### Table of minimum direct gap, Young's modulus and elastic constant C33: crystals that contain boron

The table below lists the minimum direct gap, Young's modulus and elastic constant C33 of 9 crystals that contain boron, all calculated with PBE in CP2K 2026.2.

```json
[
  {"crystal": "BN (wurtzite)", "minimum direct gap (eV)": 8.2, "Young's modulus (GPa)": 850.0, "C33 (GPa)": 1000.82},
  {"crystal": "AlB2N3 (I-4m2)", "minimum direct gap (eV)": 3.6, "Young's modulus (GPa)": 531.3, "C33 (GPa)": 585.37},
  {"crystal": "InBN2 (P-4m2)", "minimum direct gap (eV)": 0.7, "Young's modulus (GPa)": 274.3, "C33 (GPa)": 401.57},
  {"crystal": "B3SbAsP (P3m1)", "minimum direct gap (eV)": 1.4, "Young's modulus (GPa)": 258.6, "C33 (GPa)": 308.68},
  {"crystal": "B2SbP (P-4m2)", "minimum direct gap (eV)": 0.8, "Young's modulus (GPa)": 258.3, "C33 (GPa)": 250.41},
  {"crystal": "AlB2AsP2 (I-4m2)", "minimum direct gap (eV)": 0.7, "Young's modulus (GPa)": 213.9, "C33 (GPa)": 239.18},
  {"crystal": "InBSbP (P3m1)", "minimum direct gap (eV)": 0.5, "Young's modulus (GPa)": 109.9, "C33 (GPa)": 188.15},
  {"crystal": "AlBSbAs (R3m)", "minimum direct gap (eV)": 1.2, "Young's modulus (GPa)": 130.3, "C33 (GPa)": 178.00},
  {"crystal": "LaScB2O6 (R-3)", "minimum direct gap (eV)": 4.6, "Young's modulus (GPa)": 131.6, "C33 (GPa)": 148.49}
]
```

On the whole, elastic constant C33 and Young's modulus rise together here: a higher elastic constant C33 usually comes with a higher Young's modulus. One exception is InBSbP. Its elastic constant C33 is higher than that of LaScB2O6 (188.15 GPa against 148.49 GPa), yet its Young's modulus is lower (109.9 GPa against 131.6 GPa). If you split the table, the 3 crystals that contain nitrogen come to a mean Young's modulus of 551.9 GPa, compared with 183.8 GPa for the rest.

The calculations do not tell us which of these crystals can be made, and a few of them have only been studied on paper.